Calculations with PET-OMat-S in UPET 0.3.1 give the density, basal-plane lattice thermal conductivity at 300 K and volume per atom for the 9 crystals of two elements in the table below.

```
crystal  structure  density (g/cm³)  basal-plane lattice thermal conductivity at 300 K (W/(m K))  volume per atom (Å³)
In2S3       I4_1md             3.40                                                          1.6                31.835
GeSn         P-6m2             5.29                                                          7.4                30.041
Ga2S3       I4_1md             3.09                                                          4.5                25.364
Al2S3       I4_1md             2.03                                                          7.1                24.550
Si7Sn        I-42m             2.98                                                         39.1                21.982
AlP       P4_2/mnm             2.20                                                         34.4                21.851
Si7C         I-42m             2.49                                                         88.5                17.364
BAs           R-3m             5.03                                                        201.6                14.156
MgF2        rutile             3.04                                                         14.8                11.359
```

The volume per atom and the basal-plane lattice thermal conductivity at 300 K tend to move in opposite directions: crystals with a larger volume per atom usually have a lower basal-plane lattice thermal conductivity at 300 K. Si7Sn and MgF2 go against this. Although Si7Sn has the larger volume per atom of the two (21.982 Å³ and 11.359 Å³), its basal-plane lattice thermal conductivity at 300 K of 39.1 W/(m K) is higher than the 14.8 W/(m K) of MgF2. Averaged over the 3 crystals that contain sulfur, the basal-plane lattice thermal conductivity at 300 K is 4.4 W/(m K), compared with 64.3 W/(m K) for the remaining crystals.